# Crystals of three elements: Drude plasma energy and minimum optical phonon frequency

Here are 13 crystals of three elements with their Drude plasma energy and minimum optical phonon frequency. The values were calculated with PBEsol, using VASP 6.6.1.

```
crystal      structure  Drude plasma energy (eV)  min. optical phonon at Γ (cm⁻¹)
InAu2Pd          I-4m2                       7.3                               84
Ta2WMo3         P4/mmm                       7.2                               85
HfTiN2             R3m                       4.5                              139
FeCo2Pd         P4/mmm                       6.2                              139
Co2NiRu         P4/mmm                       6.1                              171
SrMg2Si2         P-3m1                       4.2                              125
CaAl2Ga2         P-3m1                       5.1                              101
AlCoCu    half-Heusler                       4.2                              212
ZnInGe    half-Heusler                       7.8                               93
CuAgSn2           P3m1                       8.4                               32
TiMoC             P3m1                       2.3                              179
Lu3MgO           Pm-3m                       3.4                               99
InAu2Pd           P3m1                       6.3                               55
```

The minimum optical phonon frequency and the Drude plasma energy mostly move in opposite directions here, with a higher minimum optical phonon frequency usually meaning a lower Drude plasma energy. The tendency does not hold for Co2NiRu and Lu3MgO. Although Co2NiRu has a higher minimum optical phonon frequency (171 cm⁻¹ against 99 cm⁻¹), its Drude plasma energy (6.1 eV) is higher than that of Lu3MgO (3.4 eV). Of the crystals in the table, CuAgSn2 has the highest Drude plasma energy (8.4 eV) and TiMoC the lowest Drude plasma energy (2.3 eV). Among the 3 crystals that contain indium, the Drude plasma energy averages 7.1 eV, while the other crystals average 5.2 eV.